In this example, 9 crystals that contain bismuth are compared. Their effective electron mass and formation energy were calculated with optB88-vdW, using SIESTA.

```
crystal,structure,electron mass (mₑ),formation energy (eV/atom)
Bi4Te3Se2S,Pm,0.13,-0.34
Bi2SeS2,P2/m,0.15,-0.57
Bi2TeSeS,Pm,0.15,-0.40
Bi4TeSe2S3,P2/m,0.16,-0.45
CaZnBiF,P4/nmm,0.16,-1.81
LiBiO3,R-3,0.30,-1.30
Ba2NbBiO6,I4/m,0.56,-2.85
CaMgBiF,P4/nmm,0.68,-1.98
Sn2Pb4Bi2O13,Imm2,0.83,-1.33
```

- A larger effective electron mass mostly goes with a lower formation energy in this table, but not in every case.
- Not all crystals follow the trend, as Sn2Pb4Bi2O13 and Ba2NbBiO6 show. The effective electron mass is larger for Sn2Pb4Bi2O13 (0.83 mₑ versus 0.56 mₑ), but the formation energy of Sn2Pb4Bi2O13, -1.33 eV/atom, is higher than that of Ba2NbBiO6, -2.85 eV/atom.
- A mean effective electron mass of 0.15 mₑ is found for the 4 crystals that contain sulfur, and one of 0.51 mₑ for all the others.